The table below lists the formation energy and band gap of 9 crystals of space group Cm, which we calculate with LDA in CP2K.

```
crystal         formation energy (eV/atom)  band gap (eV)
Si5GeSnC                            0.2813            0.0
Ga5InSb3As3                        -0.1814            0.0
Zn3Al3Sb2AsSe3                     -0.4703            0.5
AlGa2In3Te6                        -0.2847            0.0
Al3GaSe6                           -0.7477            1.1
YAl2Ga2InP6                        -0.4855            1.2
YAl2Ga2InAs6                       -0.3996            0.6
In7As2P3N2                         -0.1132            0.0
YAl2Ga2InN6                        -1.0683            1.7
```

Crystals with a higher formation energy mostly have a smaller band gap. Compare YAl2Ga2InP6 with Al3GaSe6: YAl2Ga2InP6 has the higher formation energy, -0.4855 eV/atom against -0.7477 eV/atom, while its band gap of 1.2 eV is larger than the 1.1 eV of Al3GaSe6. We see a steady fall of the band gap in the series YAl2Ga2InN6 1.7 eV, YAl2Ga2InP6 1.2 eV, YAl2Ga2InAs6 0.6 eV, in which one element moves down its group. Keep in mind that the calculations do not tell us which of these crystals can be made. Some of them exist only on paper.